**Calculated minimum optical phonon frequency, mean nearest-neighbour distance, maximum zone-centre phonon frequency without LO shift and density of states near the Fermi level for crystals that contain lead**

Calculations with PBE in the unnamed code gave the minimum optical phonon frequency, mean nearest-neighbour distance, maximum zone-centre phonon frequency without LO shift and density of states near the Fermi level of the 10 crystals that contain lead listed here.

```
crystal               min. optical phonon at Γ (cm⁻¹)  mean nearest-neighbour distance (Å)  max. phonon at Γ, no LO shift (cm⁻¹)  DOS within 0.2 eV of the Fermi level (states/eV per atom)
ZrNbPb2O6 (P4/mmm)                              -75.8                               2.2221                                 641.2                                                        0.4
SiGe2Pb (P3m1)                                   29.0                               2.5324                                 347.4                                                        0.2
NiPbC (half-Heusler)                           -182.2                               2.4982                                 196.9                                                        0.6
NiPb3P4 (I-42m)                                  52.1                               2.3874                                 325.8                                                        0.3
PtRhPb4 (I422)                                   53.3                               2.9755                                 134.9                                                        0.6
SnPb (R-3m)                                      31.4                               3.4733                                  77.0                                                        0.5
SiGe2Pb (R3m)                                    43.8                               2.5145                                 342.5                                                        0.2
K2SiPbTe4 (C2/m)                                 34.4                               3.0432                                 237.8                                                        0.5
Ge3Pb (P-4m2)                                    42.6                               2.6016                                 224.5                                                        0.1
GePb2C (P-4m2)                                   40.9                               2.4945                                 412.6                                                        0.3
```

A higher maximum zone-centre phonon frequency without LO shift mostly went together with a smaller mean nearest-neighbour distance. Not every crystal followed this tendency. SiGe2Pb (P3m1), with a maximum zone-centre phonon frequency without LO shift of 347.4 cm⁻¹, had a higher maximum zone-centre phonon frequency without LO shift than NiPbC (196.9 cm⁻¹), yet its mean nearest-neighbour distance of 2.5324 Å was larger than the 2.4982 Å of NiPbC. SnPb showed the largest mean nearest-neighbour distance in the table (3.4733 Å), while the smallest mean nearest-neighbour distance, 2.2221 Å, was found for ZrNbPb2O6. The phonon frequencies in the table were recorded with imaginary values shown as negative ones. Any such value indicated that the structure was unstable in this form.